Crystals of two elements compared by mean nearest-neighbour distance, maximum zone-centre phonon frequency without LO shift and minimum optical phonon frequency

The table lists the mean nearest-neighbour distance, maximum zone-centre phonon frequency without LO shift and minimum optical phonon frequency of 9 crystals of two elements, calculated with r2SCAN+D3(BJ) in the unnamed plane-wave code.

```
crystal  structure  mean nearest-neighbour distance (Å)  max. phonon at Γ, no LO shift (cm⁻¹)  min. optical phonon at Γ (cm⁻¹)
SnS2     CdI2 type                               2.5691                                   345                           209.38
AuBr      I4_1/amd                               2.4226                                   240                            15.37
La2O3         Ia-3                               2.4135                                   518                            74.68
GaS       P6_3/mmc                               2.3257                                   367                            22.42
NiS2     CdI2 type                               2.2504                                   365                           252.52
Lu2O3         Ia-3                               2.1883                                   621                            82.04
InN       wurtzite                               2.1548                                   581                            86.38
Sn3N4       P6_3/m                               2.0255                                   786                            62.62
CrO2           R3m                               1.8857                                   825                           481.89
```

For most crystals, the larger the mean nearest-neighbour distance, the lower the maximum zone-centre phonon frequency without LO shift. La2O3 and NiS2 go against this. La2O3 has the larger mean nearest-neighbour distance (2.4135 Å against 2.2504 Å), yet its maximum zone-centre phonon frequency without LO shift, 518 cm⁻¹, is higher than that of NiS2, 365 cm⁻¹. No crystal in the table exceeds the mean nearest-neighbour distance of SnS2, 2.5691 Å, and none falls below that of CrO2, 1.8857 Å.